### Table of Fermi velocity, density of states near the Fermi level and volume per atom for crystals that contain vanadium

Here are 11 crystals that contain vanadium with their Fermi velocity, density of states near the Fermi level and volume per atom, calculated with PBEsol using CP2K 2026.2.

| crystal | structure | mean Fermi velocity (×10⁵ m/s) | DOS within 0.2 eV of the Fermi level (states/eV per atom) | volume per atom (Å³) |
|---|---|---|---|---|
| TaVRu2 | P4/mmm | 3.50 | 0.971 | 14.410 |
| VAlNi2 | Heusler | 2.33 | 0.967 | 11.814 |
| VSe | NiAs type | 2.43 | 0.823 | 17.118 |
| ZrVN2 | R-3m | 4.51 | 0.482 | 10.210 |
| VN | NiAs type | 2.76 | 0.463 | 8.452 |
| ZrVC2 | P4/mmm | 4.13 | 0.463 | 10.938 |
| VMoN2 | Pmm2 | 3.91 | 0.453 | 9.188 |
| VWN2 | Pmm2 | 4.03 | 0.453 | 9.241 |
| TiVCN | R3m | 4.43 | 0.406 | 9.090 |
| VMn | CsCl type | 5.30 | 0.352 | 11.555 |
| ZrVC2 | P-6m2 | 4.14 | 0.347 | 12.855 |

Broadly speaking, a crystal with a higher Fermi velocity has a lower density of states near the Fermi level, but the pattern is not strict. ZrVN2 and VMoN2 go the other way. The Fermi velocity is 4.51 ×10⁵ m/s for ZrVN2 and 3.91 ×10⁵ m/s for VMoN2, so higher for ZrVN2, but the density of states near the Fermi level of ZrVN2 is higher, 0.482 states/eV per atom against 0.453 states/eV per atom. Of all the crystals here, VMn has the highest Fermi velocity (5.30 ×10⁵ m/s) and VAlNi2 the lowest (2.33 ×10⁵ m/s).